Single layers that contain chlorine: calculated ionisation energy, minimum direct gap and electron affinity

For 7 single layers that contain chlorine, the ionisation energy, minimum direct gap and electron affinity given below were obtained from PBE calculations performed with ABINIT. Prior to these calculations, the geometries were relaxed with PBEsol.

```
crystal	ionisation energy (eV)	minimum direct gap (eV)	electron affinity (eV)
AgBiCl4	6.21	1.7	4.50
CdHgCl4	7.60	2.8	4.78
KBiCl4	7.41	2.9	4.66
BiSbCl6	7.13	2.9	4.25
ZnCdCl4	7.78	4.2	3.58
CaCdCl4	8.01	4.3	3.79
MgCdCl4	7.88	4.3	3.56
```

Among the crystals considered, CdHgCl4 has the largest electron affinity (4.78 eV) and MgCdCl4 the smallest (3.56 eV). For most of the crystals, a larger minimum direct gap goes together with a smaller electron affinity. Not all crystals follow this pattern. The minimum direct gap is larger for CdHgCl4 (2.8 eV) than for AgBiCl4 (1.7 eV), whereas the electron affinity of CdHgCl4 (4.78 eV) is larger than that of AgBiCl4 (4.50 eV). For the 4 crystals that contain cadmium, the mean electron affinity amounts to 3.93 eV. The remaining crystals average 4.47 eV.